# Calculated volume per atom and elastic constant C12 of crystals that contain selenium

Calculated values of volume per atom and elastic constant C12 are given for 10 crystals that contain selenium. All calculations were carried out in UPET at the PET-OMat-S+D3(BJ) level.

| crystal | structure | volume per atom (Å³) | C12 (GPa) |
|---|---|---|---|
| Ga3Se3N | P-62m | 27.5 | 6.33 |
| CsRbMgSe2 | P-4m2 | 34.6 | 24.67 |
| BiSb3Se6 | R3m | 26.9 | 26.69 |
| Ga8Se5S3 | P3m1 | 23.3 | 26.79 |
| ZrHf3Se8 | P-3m1 | 24.3 | 27.11 |
| Hf5Se2S8 | P-3m1 | 22.0 | 28.65 |
| Mg3Te2Se | P3m1 | 30.5 | 33.46 |
| Cd4Te3Se | P-43m | 33.2 | 38.25 |
| Hg7Se2S5 | R3m | 26.9 | 41.77 |
| HgCdSe2 | P3m1 | 29.2 | 43.92 |

The elastic constant C12 ranges from 6.33 GPa for Ga3Se3N to 43.92 GPa for HgCdSe2. The volume per atom and the elastic constant C12 appear to be unrelated for the crystals listed here.